Each of the 6 sheets that contain sulfur in the table was calculated with r2SCAN+D3(BJ) in GPAW, and the columns give the resulting interlayer binding energy, layer spacing and band gap.

| crystal | form | binding energy of the two layers (J/m²) | layer spacing (Å) | band gap (eV) |
|---|---|---|---|---|
| In2SeS | turned 180°, S over In | 0.2501 | 8.3350 | 1.641 |
| Bi2S3 | parallel, S over a deeper S | 0.2880 | 9.3849 | 1.118 |
| SnSeS | turned 180°, Se over S | 0.1649 | 6.8643 | 0.976 |
| Bi2Te2S | turned 180°, Te over S | 0.2956 | 10.2571 | 0.946 |
| MoTeS | parallel, Te over S | 0.2972 | 7.2051 | 0.000 |
| TaS2 | turned 180°, S over Ta | 0.4087 | 6.1649 | 0.000 |

In this table, the band gap tends to fall as the interlayer binding energy rises. Compare In2SeS and SnSeS: the interlayer binding energy is 0.2501 J/m² for In2SeS and 0.1649 J/m² for SnSeS, yet the band gap of In2SeS, 1.641 eV, is larger than that of SnSeS, 0.976 eV.